The table below gives the calculated volume per atom, formation energy and density of states near the Fermi level of 11 crystals that contain calcium, obtained with PBE in VASP 6.6.1. The mean atomic mass is not a calculated result but follows from the formula.

```
crystal	structure	volume per atom (Å³)	formation energy (eV/atom)	DOS within 0.2 eV of the Fermi level (states/eV per atom)	mean atomic mass (u)
CaZn2Sb2	P-3m1	26.2	-0.45	0.0	82.87
Ca2LaNbO6	P4/mmm	16.0	-2.56	0.2	40.80
CaLuAl4Ge4	P2/m	21.1	-0.38	0.2	61.35
Ca2TiMoO6	I4/m	11.8	-2.75	0.4	32.00
CaAl2InAs	P3m1	24.6	-0.25	0.4	56.76
CaZnSn2	P4/mmm	24.6	-0.31	0.5	85.72
CaSn	Cmcm	30.8	-0.65	0.5	79.39
CaHgSn2	P4/mmm	26.5	-0.37	0.5	119.52
CaOsS3	cubic perovskite	21.0	-0.33	1.0	65.30
CaLa2Hf	P-3m1	33.5	0.21	1.3	124.10
CaLa2Ti	P-3m1	32.5	0.29	1.5	91.44
```

On the whole, the volume per atom is larger where the mean atomic mass is higher. One exception is CaZnSn2, whose mean atomic mass of 85.72 u is higher than the 79.39 u of CaSn, whilst its volume per atom, 24.6 Å³, is smaller than 30.8 Å³.